### Calculated mean nearest-neighbour distance and band gap of films that contain yttrium

Unnamed-code calculations with LDA supplied the mean nearest-neighbour distance and band gap of the 11 films that contain yttrium tabulated below.

```
crystal          crystal structure    film  mean nearest-neighbour distance (Å)  band gap (eV)
YTaC2(11-20)                  R-3m   9.7 Å                                 2.16          0.000
YB6(111)                     Pm-3m  11.7 Å                                 1.78          0.000
Y2ScInN4(11-20)               R-3m   5.0 Å                                 2.15          0.290
YP(001)                  rock salt  16.8 Å                                 2.75          0.000
LaYO3(11-20)                 P-3m1   3.8 Å                                 2.15          2.808
Y4Te4SeS(100)                 Imm2   8.9 Å                                 2.79          0.468
NaYAsBr(11-20)                 R3m   4.1 Å                                 2.72          1.367
La2YScO6(010)                   Cm   7.5 Å                                 2.10          3.059
YSc2In2N5(010)                Imm2   6.9 Å                                 2.24          0.842
YIr2Si2(100)                I4/mmm  12.0 Å                                 2.48          0.000
YBiTeO2(100)                  I4mm   5.8 Å                                 2.37          0.000
```

Of the crystals listed, Y4Te4SeS(100) has the largest mean nearest-neighbour distance, 2.79 Å, and YB6(111) the smallest, 1.78 Å. Sorting the table by band gap does not bring the mean nearest-neighbour distances into any clear order.